# Hydrogen interstitials: defect formation energy and maximum shift of a host atom

Calculations with PET-OMat-S+D3(BJ) in UPET gave defect formation energy and maximum shift of a host atom for 15 hydrogen interstitials, as tabulated below.

```
crystal    crystal structure                                                                     defect  defect formation energy (eV)  max. shift of a host atom (Å)
ZrO2                fluorite                                           H interstitial, cell of 25 atoms                           3.0                          0.032
K6Si2O7               P2_1/c                                           H interstitial, cell of 31 atoms                           1.5                          0.302
Ga4TeSe2S               P3m1                                           H interstitial, cell of 33 atoms                           1.2                          0.333
Ga2TeSe                P-6m2                                           H interstitial, cell of 33 atoms                           1.1                          0.359
Ga8Se7S                 P3m1                                           H interstitial, cell of 49 atoms                           0.8                          0.477
Ga3InSe3S               P3m1                                           H interstitial, cell of 33 atoms                           0.8                          0.572
CuIrGeS4                Imma                                           H interstitial, cell of 29 atoms                           0.8                          0.253
InAgI4                  P2/m                                           H interstitial, cell of 25 atoms                           0.8                          0.890
Hf3Se5S                 P3m1                                           H interstitial, cell of 37 atoms                           0.7                          0.108
GaInN2                  P3m1   H interstitial, −1% biaxial strain in the (0001) plane, cell of 37 atoms                           0.6                          0.595
LiC                     Immm  H interstitial, −1.2% biaxial strain in the (001) plane, cell of 33 atoms                           0.6                          0.259
Si3Ge3N8                  R3                                           H interstitial, cell of 29 atoms                           0.5                          0.171
Sn2SeS3                 P3m1                                           H interstitial, cell of 25 atoms                           0.3                          0.138
HfSnS4                  Imma                                           H interstitial, cell of 25 atoms                           0.0                          0.234
LiPdClO6                P312                                           H interstitial, cell of 28 atoms                          −1.5                          0.465
```

Across these crystals, maximum shift of a host atom and defect formation energy vary without a clear connection. The H interstitial in InAgI4 has the largest maximum shift of a host atom, 0.890 Å, and the H interstitial in ZrO2 the smallest, 0.032 Å. The 3 crystals that contain indium have a mean maximum shift of a host atom of 0.686 Å. The others average 0.261 Å.

Only neutral defects are considered. The atoms involved are exchanged with the pure elements.